Calculated Fermi velocity and density for crystals that contain cobalt

The values in this table were calculated, not taken from elsewhere: Fermi velocity and density for 10 crystals that contain cobalt, from WC runs in Quantum ESPRESSO. The mean atomic mass did not need a calculation and simply followed from the chemical formula.

```
crystal     structure  mean Fermi velocity (×10⁵ m/s)  density (g/cm³)  mean atomic mass (u)
AlCo        CsCl type                           3.169             6.34                 42.96
CoSi      zinc blende                           5.826             4.54                 43.51
CoSi        NiAs type                           5.365             5.98                 43.51
CoPdO2           R-3m                           4.699             8.07                 49.34
FeCo        CsCl type                           4.013             8.64                 57.39
FeCoRuSi        F-43m                           3.208             8.62                 60.98
MnCoNiRu         Pmmm                           2.589            10.06                 68.41
AlCoCuIr        F-43m                           2.711            11.55                 85.42
CoAuAs2         P-3m1                           4.185            10.24                101.44
CoPt             R-3m                           4.055            16.05                127.01
```

Crystals with a higher mean atomic mass mostly had a higher density as well. This did not hold for CoSi (zinc blende) compared with AlCo. With a higher mean atomic mass of 43.51 u against 42.96 u, CoSi (zinc blende) still had a lower density, 4.54 g/cm³ against 6.34 g/cm³. Density is the mean atomic mass over the volume per atom. For CoSi (zinc blende) the volume per atom was 15.9 Å³, against 11.2 Å³ for AlCo, which was enough to make CoSi (zinc blende) the less dense crystal even with its heavier atoms. In terms of density, CoPt was at the top with 16.05 g/cm³ and CoSi (zinc blende) at the bottom with 4.54 g/cm³. I split the table into the 3 crystals that contain silicon and the remainder. The mean density was 6.38 g/cm³ for the first group and 10.14 g/cm³ for the second.